# Maximum shift of a host atom, density of states near the Fermi level and outward shift of the neighbours in point defects in crystals that contain copper

The table below lists the maximum shift of a host atom, density of states near the Fermi level and outward shift of the neighbours of 8 point defects in crystals that contain copper, all of which I calculated with PBEsol in the unnamed plane-wave code.

```
crystal	crystal structure	defect	max. shift of a host atom (Å)	DOS within 0.4 eV of the Fermi level (states/eV per atom)	mean outward shift of neighbours (Å)
Cu3SbSe4	I-42m	Sb-on-Cu antisite (site 1 of 2), cell of 32 atoms	0.40	0.40	0.364
Al7Cu	P2/m	Al vacancy (site 4 of 5), cell of 31 atoms	0.07	0.38	-0.046
MnCuSb	I-4m2	Mn vacancy, cell of 23 atoms	0.03	0.36	-0.033
Cu2AuSn3	C2/m	Cu-on-Sn antisite (next to 2 Au and 4 Cu), cell of 24 atoms	0.18	0.35	-0.103
CuAuSb	Pmm2	Au-on-Cu antisite (12-fold site), cell of 24 atoms	0.37	0.34	0.075
ZnCu	R-3m	Zn-on-Cu antisite, cell of 32 atoms	0.04	0.26	0.020
AlCuAg	Imm2	Ag vacancy, cell of 26 atoms	0.30	0.25	-0.077
CuAsS	Pnma	Cu-on-S antisite, cell of 24 atoms	0.30	0.18	0.142
```

I find the highest density of states near the Fermi level for the Sb-on-Cu antisite in Cu3SbSe4 and the lowest for the Cu-on-S antisite in CuAsS, at 0.40 states/eV per atom and 0.18 states/eV per atom respectively. Sorting the crystals by density of states near the Fermi level brings no clear order into their outward shift of the neighbours.